### Log entry: elastic constant C33 and minimum optical phonon frequency of crystals of space group P4/nmm

For 16 crystals of space group P4/nmm we now have elastic constant C33 and minimum optical phonon frequency, calculated at the PBEsol level in VASP. They are all in the table.

```
crystal  C33 (GPa)  min. optical phonon at Γ (cm⁻¹)
KNaTe           30                            58.97
NaSrP           45                            61.22
BaICl           50                            51.27
CaAgTeF         77                            57.20
LaAgPb2         80                            31.89
LaCuSb2         82                            39.83
SrZnPF          92                            78.82
HfCd           106                            74.97
SrCdF4         155                            51.45
ZrAl2Cu        162                           125.33
ScTiSi         229                           163.45
AlCu           237                           143.51
HfGeS          276                            92.16
HfTiGe         278                            98.11
TaNi           343                           140.44
HfNbN          420                           121.01
```

Roughly speaking, elastic constant C33 follows minimum optical phonon frequency: a higher minimum optical phonon frequency mostly goes with a higher elastic constant C33. KNaTe and LaAgPb2 don't fit this. The minimum optical phonon frequency of KNaTe is higher (58.97 cm⁻¹ vs. 31.89 cm⁻¹), but its elastic constant C33 of 30 GPa is lower than the 80 GPa of LaAgPb2. The minimum optical phonon frequency runs from 31.89 cm⁻¹ for LaAgPb2 up to 163.45 cm⁻¹ for ScTiSi.